For 13 films with (001) faces, the mean nearest-neighbour distance, work function, density of states near the Fermi level and surface energy were calculated with r2SCAN+SOC using the unnamed plane-wave code and are given below.

| crystal | crystal structure | film | mean nearest-neighbour distance (Å) | work function (eV) | DOS within 0.2 eV of the Fermi level (states/eV per atom) | surface energy (J/m²) |
|---|---|---|---|---|---|---|
| ThB12(001) | Fm-3m | 11.3 Å | 1.785 | 5.0 | 0.271 | 3.627 |
| Nb2W(001) | I4/mmm | 19.4 Å | 2.768 | 3.8 | 0.968 | 2.606 |
| Nb(001) | bcc | 4.9 Å | 2.737 | 3.6 | 0.880 | 2.341 |
| Pt(001) | fcc | 3.9 Å | 2.709 | 5.8 | 1.556 | 2.076 |
| HfC(001) | rock salt | 11.6 Å | 2.274 | 4.1 | 0.124 | 1.878 |
| HfTa2C3(001) | I4/mmm | 13.5 Å | 2.192 | 3.6 | 0.304 | 1.746 |
| Pd(001) | fcc | 9.8 Å | 2.749 | 5.1 | 1.913 | 1.740 |
| HfTi4N4(001) | I4/m | 6.3 Å | 2.057 | 2.6 | 0.368 | 1.584 |
| ZrN(001) | rock salt | 13.7 Å | 2.236 | 2.1 | 0.297 | 1.550 |
| CaRu4Sn6(001) | I-42m | 9.8 Å | 2.669 | 4.7 | 0.723 | 1.466 |
| Hf2TiCN2(001) | I4/mmm | 6.9 Å | 2.174 | 2.2 | 0.291 | 1.207 |
| Cu3Sn(001) | Pmmn | 14.3 Å | 2.592 | 4.6 | 0.347 | 0.889 |
| InTe(001) | rock salt | 12.6 Å | 3.041 | 4.4 | 0.399 | 0.215 |

In most cases, the density of states near the Fermi level is higher where the mean nearest-neighbour distance is larger. Compared with HfTi4N4(001), HfC(001) has a larger mean nearest-neighbour distance, 2.274 Å against 2.057 Å, and nevertheless a lower density of states near the Fermi level, 0.124 states/eV per atom against 0.368 states/eV per atom. Nb(001) and Pd(001) have nearly the same mean nearest-neighbour distance (2.737 Å and 2.749 Å) but clearly different densities of states near the Fermi level (0.880 states/eV per atom and 1.913 states/eV per atom).